Band gap and volume per atom of crystals of space group I-4m2

The table below lists the band gap and volume per atom of 14 crystals of space group I-4m2, calculated with HSE06 in VASP. Only the mean atomic mass stands apart from the calculated values, because it is determined by the formula.

```json
[
  {"crystal": "TiSiO4", "band gap (eV)": 3.718, "volume per atom (Å³)": 9.949, "mean atomic mass (u)": 23.32},
  {"crystal": "Sc3Ga5N8", "band gap (eV)": 3.381, "volume per atom (Å³)": 12.532, "mean atomic mass (u)": 37.22},
  {"crystal": "TiSnO4", "band gap (eV)": 3.999, "volume per atom (Å³)": 12.540, "mean atomic mass (u)": 38.43},
  {"crystal": "ZrTiO4", "band gap (eV)": 3.796, "volume per atom (Å³)": 12.769, "mean atomic mass (u)": 33.85},
  {"crystal": "ZrSnO4", "band gap (eV)": 5.026, "volume per atom (Å³)": 14.001, "mean atomic mass (u)": 45.66},
  {"crystal": "Ga3As2P", "band gap (eV)": 1.755, "volume per atom (Å³)": 22.015, "mean atomic mass (u)": 65.00},
  {"crystal": "Al3As2P", "band gap (eV)": 2.129, "volume per atom (Å³)": 22.025, "mean atomic mass (u)": 43.63},
  {"crystal": "Be2Cd3Se4S", "band gap (eV)": 2.003, "volume per atom (Å³)": 22.983, "mean atomic mass (u)": 70.32},
  {"crystal": "Ga2In3P5", "band gap (eV)": 1.761, "volume per atom (Å³)": 23.462, "mean atomic mass (u)": 63.88},
  {"crystal": "In3As2P", "band gap (eV)": 0.700, "volume per atom (Å³)": 27.470, "mean atomic mass (u)": 87.55},
  {"crystal": "Mg3Hg2Se5", "band gap (eV)": 1.438, "volume per atom (Å³)": 27.550, "mean atomic mass (u)": 86.90},
  {"crystal": "In2CuSbSe2", "band gap (eV)": 0.262, "volume per atom (Å³)": 28.053, "mean atomic mass (u)": 95.48},
  {"crystal": "In2CuBiSe2", "band gap (eV)": 0.000, "volume per atom (Å³)": 28.999, "mean atomic mass (u)": 110.02},
  {"crystal": "KLiCdTe2", "band gap (eV)": 2.186, "volume per atom (Å³)": 31.699, "mean atomic mass (u)": 82.73}
]
```

- In the table, KLiCdTe2 has the largest volume per atom and TiSiO4 the smallest, with values of 31.699 Å³ and 9.949 Å³ respectively.
- The table suggests that the mean atomic mass generally follows the volume per atom: crystals whose volume per atom is larger mostly have a mean atomic mass that is higher too.
- Looking closely, KLiCdTe2 and In3As2P do not fit the pattern. The volume per atom is 31.699 Å³ for KLiCdTe2 and 27.470 Å³ for In3As2P, while the mean atomic mass is 82.73 u for KLiCdTe2 and 87.55 u for In3As2P, so the mean atomic mass of KLiCdTe2 is lower.
- Among the crystals, 4 contain oxygen. Their volume per atom averages 12.315 Å³, and that of the others averages 24.679 Å³.
- Consider Al3As2P 22.025 Å³, Ga3As2P 22.015 Å³, In3As2P 27.470 Å³. Here one element moves down its group of the periodic table, and the volume per atom goes up at some steps and down at others.

Calculations of this kind do not tell us whether all of these crystals can actually be made, and some of them exist only on paper.